The table lists the maximum shift of a host atom and outward shift of the neighbours of 9 point defects in crystals that contain germanium. All values were calculated with GFN1-xTB in tblite.

```
crystal   crystal structure                                                                                                 defect  max. shift of a host atom (Å)  mean outward shift of neighbours (Å)
Si5Ge4Sn               Imm2                                                   Ge vacancy (next to 2 Ge and 2 Si), cell of 49 atoms                          0.249                                -0.129
SiGe6                  R-3m                                                             Ge vacancy (site 6 of 6), cell of 55 atoms                          0.179                                -0.161
Si3Ge                  P3m1  Ge-on-Si antisite (next to 1 Ge and 3 Si), −1.5% biaxial strain in the (0001) plane, cell of 36 atoms                          0.082                                 0.047
SiGe7                  Pmm2                                    Si vacancy, +3% biaxial strain in the (100) plane, cell of 31 atoms                          0.058                                -0.033
Si4GeSn3                R3m                                                             Si vacancy (site 3 of 4), cell of 31 atoms                          0.723                                -0.643
Si3Ge5                 Pmm2                   Ge vacancy (site 2 of 4), +0.75% biaxial strain in the (100) plane, cell of 31 atoms                          0.217                                -0.130
GeSn                   P3m1                                                            Sn vacancy (next to 4 Sn), cell of 31 atoms                          0.891                                -0.842
GeSn3                  P2/m                                            Ge-on-Sn antisite (next to 2 Ge and 2 Sn), cell of 32 atoms                          0.159                                -0.137
SiGe                  P-6m2                                                            Ge vacancy (next to 4 Ge), cell of 31 atoms                          0.140                                -0.113
```

Of all crystals listed, the Sn vacancy in GeSn has the largest maximum shift of a host atom (0.891 Å). The Si vacancy in SiGe7 has the smallest maximum shift of a host atom (0.058 Å). There is an inverse tendency between outward shift of the neighbours and maximum shift of a host atom. Crystals with a larger outward shift of the neighbours mostly show a smaller maximum shift of a host atom.

An example against the trend is the Ge vacancy in Si5Ge4Sn. Its outward shift of the neighbours of -0.129 Å exceeds the -0.161 Å of the Ge vacancy in SiGe6. Its maximum shift of a host atom of 0.249 Å is nonetheless larger than that of the Ge vacancy in SiGe6, which is 0.179 Å. Averaged over the 4 crystals that contain tin, the maximum shift of a host atom is 0.505 Å. Averaged over the rest, it is 0.135 Å.